Calculated with LDA in SIESTA, the volume per atom and density of 9 crystals of three elements are set out below. The mean atomic mass requires no calculation, being determined by the formula.

| crystal | structure | volume per atom (Å³) | density (g/cm³) | mean atomic mass (u) |
|---|---|---|---|---|
| Li2InSn | Heusler | 18.35 | 5.6 | 62 |
| ZrTiS4 | I-4m2 | 20.40 | 3.6 | 45 |
| GeSn2C2 | Imm2 | 16.93 | 6.6 | 67 |
| ScIn3N4 | Pm-3m | 12.04 | 7.7 | 56 |
| Mg4GeSn | P4/mmm | 22.96 | 3.5 | 48 |
| HfTiO4 | F-43m | 26.30 | 3.1 | 48 |
| Mn2CoGe | F-43m | 10.99 | 9.1 | 60 |
| Cs2Mg5Sn3 | I4/mmm | 29.40 | 4.2 | 74 |
| InNiAg | I4mm | 15.28 | 10.2 | 94 |

Crystals with a higher density tend to have a smaller volume per atom. The tendency does not hold for Cs2Mg5Sn3 and Mg4GeSn. Here the crystal with the higher density, Cs2Mg5Sn3 (4.2 g/cm³ against 3.5 g/cm³), has the larger volume per atom (29.40 Å³ against 22.96 Å³). The atoms of Cs2Mg5Sn3 take up more room than those of Mg4GeSn, yet Cs2Mg5Sn3 is denser. The explanation is the mean atomic mass, 74 u for Cs2Mg5Sn3 against 48 u for Mg4GeSn, since density is that mass divided by the volume per atom.